This entry records calculated defect formation energy and density of states near the Fermi level for 17 point defects in crystals that contain palladium. All values were obtained with PBE as implemented in VASP.

```
crystal       crystal structure                                                                 defect  defect formation energy (eV)  DOS within 0.4 eV of the Fermi level (states/eV per atom)
TaNbPdS6                      –                       S vacancy (site 5 of 6), sheet, cell of 26 atoms                         1.387                                                      0.264
FePd                     P4/mmm  Fe vacancy, +1.2% biaxial strain in the (001) plane, cell of 31 atoms                         1.309                                                      0.865
SrPd2As2                 I4/mmm                                           As vacancy, cell of 24 atoms                         1.436                                                      0.454
NiPdSi                    P-62m                                    Pd-on-Ni antisite, cell of 27 atoms                         0.010                                                      0.249
Li3Al2Pd3                  Pmm2                             Al vacancy (site 1 of 2), cell of 31 atoms                         1.308                                                      0.379
Ni3Pd2                   I4/mmm                   Ni vacancy (next to 4 Ni and 8 Pd), cell of 24 atoms                         1.027                                                      1.491
Au3Pd                Cu3Au type                                           Pd vacancy, cell of 31 atoms                         0.751                                                      0.379
GdPdRuSi2                 I-4m2                                    Si-on-Pd antisite, cell of 25 atoms                         1.845                                                      0.562
FeCoPd                     I4mm                                           Pd vacancy, cell of 26 atoms                         1.845                                                      0.956
PdSe2                      Pa-3                                    Pd-on-Se antisite, cell of 24 atoms                         0.385                                                      0.599
Ni3Pd2Pt3Si4                 Pm                            Pd vacancy (12-fold site), cell of 23 atoms                         1.428                                                      0.244
Pd3Pb2As                   R-3m                                    Pd-on-Pb antisite, cell of 24 atoms                         0.164                                                      0.479
PdRuSi4                    R-3m                                    Si-on-Ru antisite, cell of 24 atoms                         1.833                                                      0.353
PdTeSe                     P3m1                                       H interstitial, cell of 28 atoms                         0.706                                                      0.427
Ni3PdSi4                 P2_1/m                                       O interstitial, cell of 33 atoms                         0.699                                                      0.321
MnPdAs                    P-62m            Pd-on-As antisite (next to 6 Mn and 3 Pd), cell of 27 atoms                         0.431                                                      0.533
Ni2PdPt                    Pmmm                                       H interstitial, cell of 33 atoms                         0.056                                                      1.433
```

The density of states near the Fermi level and the defect formation energy do not appear to be related in any clear way here. Of the crystals in the table, 5 contain silicon. Their mean density of states near the Fermi level is 0.346 states/eV per atom, while that of the other crystals is 0.688 states/eV per atom. The density of states near the Fermi level ranges from 0.244 states/eV per atom for the Pd vacancy in Ni3Pd2Pt3Si4 to 1.491 states/eV per atom for the Ni vacancy in Ni3Pd2.

For the defect energies, the defects are neutral and atoms are exchanged with the pure elements.